We calculated degree of spin polarisation near the Fermi level, net spin moment per atom and density of states near the Fermi level for 8 crystals of space group R3 with PBEsol in FLEUR, and the results are collected in the table below. Unlike the other columns, mean atomic mass follows from the chemical formula alone.

| crystal | degree of spin polarisation (%) | net moment per atom (μB) | DOS within 0.2 eV of the Fermi level (states/eV per atom) | mean atomic mass (u) |
|---|---|---|---|---|
| FeRuBi2O6 | 27.56 | 0.4 | 0.6 | 67.09 |
| Mn3FeSi4 | 34.28 | 0.3 | 0.8 | 41.62 |
| Co3RuSi4 | 38.62 | 0.1 | 0.6 | 48.78 |
| NbCr2AlSe6 | 45.64 | 0.4 | 0.3 | 69.77 |
| GaCo4Ge3 | 49.71 | 0.1 | 0.7 | 65.42 |
| AlCo4Ge3 | 50.76 | 0.1 | 0.7 | 60.08 |
| InCo4Ge3 | 51.29 | 0.1 | 0.8 | 71.06 |
| TiFe3O6 | 90.45 | 1.0 | 0.5 | 31.14 |

Of all the crystals listed, TiFe3O6 has the highest degree of spin polarisation near the Fermi level (90.45 %) and FeRuBi2O6 the lowest (27.56 %). Knowing the degree of spin polarisation near the Fermi level of a crystal here tells you little about its net spin moment per atom. For AlCo4Ge3 50.76 %, GaCo4Ge3 49.71 %, InCo4Ge3 51.29 %, with one element stepping down the periodic table, the degree of spin polarisation near the Fermi level does not follow a single direction.